### Calculated values of maximum atomic spin moment and maximum gap near the Fermi level for point defects in crystals that contain selenium

We calculated the maximum atomic spin moment and maximum gap near the Fermi level of 9 point defects in crystals that contain selenium with PBEsol, using VASP, and collect the results in the table below.

| crystal | crystal structure | defect | max. spin moment of an atom (μB) | max. gap near the Fermi level (eV) |
|---|---|---|---|---|
| Ga4Se3S | – | Cd-doped, sheet, cell of 32 atoms | 0.1 | 1.46 |
| VTl3Se4 | I-43m | As-doped, cell of 32 atoms | 0.2 | 1.07 |
| MnZnSe2 | R3m | Se vacancy (next to 3 Mn and 1 Zn), cell of 27 atoms | 4.3 | 0.36 |
| In4Se3S | – | 6.25% Cd, sheet | 0.1 | 1.19 |
| Al2SeS | – | Bi-doped, sheet, cell of 32 atoms | 0.3 | 1.13 |
| NaBiSe2 | R3m | Se interstitial, cell of 33 atoms | 0.6 | 0.23 |
| WTeSe | – | W vacancy, sheet, cell of 35 atoms | 0.1 | 0.52 |
| LiGaSe2 | Pna2_1 | Sb-doped, cell of 32 atoms | 0.3 | 1.11 |
| K2Se | I4/mmm | K vacancy, +1.5% biaxial strain in the (001) plane, cell of 23 atoms | 0.1 | 2.09 |

The largest maximum gap near the Fermi level in the table belongs to the K vacancy in K2Se (2.09 eV) and the smallest maximum gap near the Fermi level to the Se interstitial in NaBiSe2 (0.23 eV). In general, the maximum atomic spin moment decreases as the maximum gap near the Fermi level increases, so that a larger maximum gap near the Fermi level mostly goes with a smaller maximum atomic spin moment. Comparing Bi-doped Al2SeS and the W vacancy in WTeSe shows a deviation from this behaviour, since Bi-doped Al2SeS combines a larger maximum gap near the Fermi level (1.13 eV against 0.52 eV) with a maximum atomic spin moment that is larger (0.3 μB against 0.1 μB).